**Distance to the site's neighbours, maximum gap near the Fermi level and change in volume per atom of chlorine-doped crystals**

Using GPAW at the PBE level, we obtained the distance to the site's neighbours, maximum gap near the Fermi level and change in volume per atom of 15 chlorine-doped crystals, as listed below.

```
crystal     crystal structure                                                               defect  mean distance to neighbours (Å)  max. gap near the Fermi level (eV)  change in volume (%)
GeO2                 P4_2/mnm                                           Cl-doped, cell of 24 atoms                            2.310                                0.37                   8.6
Cu2O                    Pn-3m                                           Cl-doped, cell of 24 atoms                            2.227                                0.41                   7.4
BaCu2Se2               I4/mmm                                           Cl-doped, cell of 25 atoms                            3.242                                0.72                   4.3
SiGeO4                     C2                                           Cl-doped, cell of 36 atoms                            2.250                                3.71                   4.3
SiGeN2O                    Cm                                           Cl-doped, cell of 30 atoms                            2.337                                2.62                   3.1
KBiS2                    R-3m                                           Cl-doped, cell of 28 atoms                            3.168                                1.34                   2.3
Zn2CdSe3                 P3m1                                           Cl-doped, cell of 24 atoms                            2.692                                0.59                   2.2
MgZn2HgSe4               Pmm2                                           Cl-doped, cell of 32 atoms                            2.822                                0.80                   1.6
Al2S3                    R-3c                                           Cl-doped, cell of 30 atoms                            2.640                                2.30                   1.5
Cu3AsS4                Pmn2_1                                           Cl-doped, cell of 32 atoms                            2.544                                1.07                   1.4
SnS2                    Fd-3m                                           Cl-doped, cell of 24 atoms                            2.808                                1.13                   1.0
Li2S                     Immm  Cl-doped, +3.6% biaxial strain in the (110) plane, cell of 48 atoms                            2.721                                3.05                   0.2
TiO2                     Pnma                                           Cl-doped, cell of 24 atoms                            2.423                                2.84                  -0.1
NaBr                rock salt                                           Cl-doped, cell of 32 atoms                            2.934                                4.10                  -1.0
Na2BrF                 P4/mmm                                           Cl-doped, cell of 32 atoms                            2.687                                4.57                  -1.6
```

Among the crystals listed, the largest maximum gap near the Fermi level is found for Cl-doped Na2BrF, at 4.57 eV, while Cl-doped GeO2 has the smallest, at 0.37 eV. A larger maximum gap near the Fermi level mostly goes together with a smaller change in volume per atom. One departure from this trend involves Cl-doped SiGeO4 and Cl-doped Cu3AsS4: although the maximum gap near the Fermi level of Cl-doped SiGeO4 is larger (3.71 eV versus 1.07 eV), its change in volume per atom, 4.3 %, is larger than that of Cl-doped Cu3AsS4, 1.4 %. Of the crystals in the table, 3 contain selenium. Their mean maximum gap near the Fermi level is 0.70 eV, whereas that of the others is 2.29 eV.